The calculations used PW91 in FLEUR and cover 12 crystals that contain silver. For each, the table gives the maximum atomic spin moment and degree of spin polarisation near the Fermi level. Structural relaxation was carried out earlier with a separate method, PBEsol.

| crystal | structure | max. spin moment of an atom (μB) | degree of spin polarisation (%) |
|---|---|---|---|
| CoAg4PdSn2 | Pm | 1.1 | 30.77 |
| Ag3Ru | Cmmm | 0.8 | 8.64 |
| MnAgPtPb | F-43m | 4.0 | 23.75 |
| MnAgPtSn | F-43m | 3.8 | 7.28 |
| Co2Ag | I4/mcm | 1.7 | 63.99 |
| MnAg3 | Cmmm | 3.8 | 39.09 |
| MnGaAgPt | F-43m | 3.7 | 24.66 |
| AgRu3 | Cu3Au type | 0.5 | 17.64 |
| AgRu3Si2 | P6/mmm | 0.6 | 20.54 |
| CoAg3 | Cmmm | 1.8 | 59.70 |
| CoAg | Cmmm | 1.7 | 68.98 |
| AlCo2Ag | Heusler | 0.7 | 66.78 |

Across the table, the degree of spin polarisation near the Fermi level spans from 7.28 % for MnAgPtSn up to 68.98 % for CoAg. We find no clear link between the degree of spin polarisation near the Fermi level and the maximum atomic spin moment in this set. Separating the 5 crystals that contain cobalt from the rest gives mean degree of spin polarisation near the Fermi level values of 58.04 % and 20.23 %, respectively.